## Results for crystals of space group P-3m1 that contain oxygen: volume per atom and band gap

This table holds calculated volume per atom and band gap for 10 crystals of space group P-3m1 that contain oxygen. The calculations were done in Quantum ESPRESSO at the LDA level.

| crystal | volume per atom (Å³) | band gap (eV) |
|---|---|---|
| ZrRe2O8 | 15.873 | 0.000 |
| ReW2O9 | 13.364 | 0.000 |
| Sr3ZrTi2O9 | 12.195 | 2.205 |
| Sr3HfTi2O9 | 12.119 | 2.265 |
| TaAg3Sb2O9 | 11.822 | 1.275 |
| BaSr2Ti3O9 | 11.756 | 1.820 |
| Na3TaSb2O9 | 11.755 | 1.941 |
| ScAlCu2O4 | 10.886 | 2.058 |
| ScGa2InO6 | 10.870 | 2.367 |
| Sc2O3 | 10.477 | 3.454 |

As a rule, the band gap is smaller where the volume per atom is larger, though the rule is not strict. The tendency does not hold for Sr3ZrTi2O9 and BaSr2Ti3O9. With 12.195 Å³ against 11.756 Å³, Sr3ZrTi2O9 has the larger volume per atom, but with 2.205 eV against 1.820 eV, its band gap is larger. The 3 crystals that contain scandium have a mean volume per atom of 10.744 Å³. For the others, the mean is 12.698 Å³.

Keep in mind that such calculations cannot tell us whether every one of these crystals can actually be made. Some are known only on paper.